Density, lattice parameter a and formation energy computed for a set of crystals with the spinel structure that contain sulfur

Below are calculated density, lattice parameter a and formation energy for 14 crystals with the spinel structure that contain sulfur. The method throughout is PBE, and the code is GPAW. We list the mean atomic mass for reference only, since it comes from the formula and not from the calculations.

| crystal | mean atomic mass (u) | density (g/cm³) | a (Å) | formation energy (eV/atom) |
|---|---|---|---|---|
| CuIr2S4 | 82.32 | 7.82 | 9.9289 | -0.383 |
| In2HgS4 | 79.78 | 5.51 | 11.0442 | -0.488 |
| Cr2HgS4 | 61.83 | 5.21 | 10.3371 | -0.602 |
| Co2CuS4 | 44.24 | 4.80 | 9.4956 | -0.435 |
| Ni2CuS4 | 44.17 | 4.64 | 9.6042 | -0.323 |
| ZnCo2S4 | 44.50 | 4.62 | 9.6399 | -0.529 |
| In2FeS4 | 59.10 | 4.53 | 10.6651 | -0.470 |
| Cr2CdS4 | 49.23 | 4.19 | 10.3019 | -0.730 |
| Cr2CuS4 | 42.25 | 4.10 | 9.8564 | -0.655 |
| ZnCr2S4 | 42.52 | 3.92 | 10.0320 | -0.782 |
| Ti2CuS4 | 41.07 | 3.79 | 10.0296 | -1.175 |
| Na2WS4 | 51.15 | 3.38 | 11.2101 | -0.798 |
| ZnAl2S4 | 35.37 | 3.20 | 10.0929 | -1.032 |
| Sc2FeS4 | 39.14 | 3.15 | 10.4935 | -1.429 |

No crystal in the table has a density above that of CuIr2S4 (7.82 g/cm³) or below that of Sc2FeS4 (3.15 g/cm³). There is a rough trend in the table: a higher formation energy mostly comes with a higher density. An exception to watch for is Ni2CuS4. Its formation energy of -0.323 eV/atom is above the -0.488 eV/atom of In2HgS4, and still its density (4.64 g/cm³) is lower than that of In2HgS4 (5.51 g/cm³).